The table below gives maximum zone-centre phonon frequency without LO shift, band gap and mean nearest-neighbour distance for 8 crystals of space group R-3m, calculated with rVV10 using VASP 6.6.1. Keep in mind that the mean atomic mass is fixed by the formula alone and is not a calculated result.

```
crystal   max. phonon at Γ, no LO shift (cm⁻¹)  mean atomic mass (u)  band gap (eV)  mean nearest-neighbour distance (Å)
CdCl2                                   224.89                    61           3.02                                 2.68
HfGeN2                                  552.64                    70           0.40                                 2.30
C                                      1563.67                    12           0.00                                 1.43
MgAl2Se4                                449.24                    56           0.82                                 2.43
GeSnN2                                  436.13                    55           0.00                                 2.34
Bi2Sb2S3                                231.56                   108           0.00                                 2.87
Sb2As2S3                                267.09                    70           0.00                                 2.71
ZrGeN2                                  530.36                    48           0.23                                 2.32
```

The maximum zone-centre phonon frequency without LO shift and the mean nearest-neighbour distance mostly move in opposite directions: a higher maximum zone-centre phonon frequency without LO shift usually comes with a smaller mean nearest-neighbour distance. MgAl2Se4 and GeSnN2 go against this tendency. MgAl2Se4 has the higher maximum zone-centre phonon frequency without LO shift of the two (449.24 cm⁻¹ against 436.13 cm⁻¹), yet its mean nearest-neighbour distance (2.43 Å) is larger than that of GeSnN2 (2.34 Å).